# Calculated values of distance to the site's neighbours and change in volume per atom for point defects in crystals that contain gallium

Using CP2K 2026.2, PBE calculations were carried out for 9 point defects in crystals that contain gallium. The table holds their calculated distance to the site's neighbours and change in volume per atom.

```
crystal     crystal structure                                           defect  mean distance to neighbours (Å)  change in volume (%)
AlGa4P5                  Imm2                                            20% C                             2.06                 -9.25
Ga2InN3                Cmc2_1                                         12.5% Si                             1.82                 -0.80
YGa3N4                   P3m1                       Si-doped, cell of 32 atoms                             1.82                 -0.61
AlGaPN                   P3m1  25% O, +0.8% biaxial strain in the (0001) plane                             2.11                  0.20
Ga3AsP2                  P3m1                        S-doped, cell of 24 atoms                             2.52                  1.64
Ga3In2As4P              I-4m2                                         12.5% Se                             2.68                  2.09
Al2GaInP4                  Pm                                           25% Ge                             2.53                  3.54
GaIn4As5                 Imm2                                           20% Sn                             2.88                  4.47
GaAlAs2                 F-43m                                           25% Sn                             2.68                  4.96
```

The change in volume per atom mostly rose with the distance to the site's neighbours across the table. An exception appeared between AlGa4P5 with 20% C and Si-doped YGa3N4. The distance to the site's neighbours was 2.06 Å for AlGa4P5 with 20% C and 1.82 Å for Si-doped YGa3N4, but the change in volume per atom was -9.25 % and -0.61 %, so the change in volume per atom of AlGa4P5 with 20% C was smaller. Across the table, the change in volume per atom ranged from -9.25 % for AlGa4P5 with 20% C to 4.96 % for GaAlAs2 with 25% Sn. The mean change in volume per atom was 3.29 % for the 4 crystals that contain arsenic and -1.38 % for all other entries.